# Volume per atom, band gap and effective hole mass of crystals of space group Imm2 that contain phosphorus

Here are 8 crystals of space group Imm2 that contain phosphorus. For each I give the volume per atom, band gap and effective hole mass as I calculated them at the PBE level with VASP.

| crystal | volume per atom (Å³) | band gap (eV) | hole mass (mₑ) |
|---|---|---|---|
| Al3AsP2 | 21.70 | 1.5 | 0.309 |
| Al4GaIn2P7 | 22.29 | 1.4 | 0.374 |
| Al2Ga3As3P2 | 22.48 | 1.2 | 0.203 |
| AlGa2SbP2 | 23.70 | 0.7 | 0.161 |
| Al5P4N | 18.35 | 0.6 | 0.440 |
| Al5SbP4 | 22.45 | 0.6 | 0.347 |
| B5SbP4 | 12.88 | 0.5 | 0.353 |
| Ga5SbP4 | 22.43 | 0.5 | 0.285 |

As far as I can see, effective hole mass tends to drop as volume per atom rises in this set. Al4GaIn2P7 and Al3AsP2 don't fit the trend. Although Al4GaIn2P7 has the larger volume per atom (22.29 Å³ versus 21.70 Å³), its effective hole mass is larger: 0.374 mₑ against 0.309 mₑ. I averaged the effective hole mass separately: 0.256 mₑ for the 4 crystals that contain gallium, and 0.362 mₑ for the rest.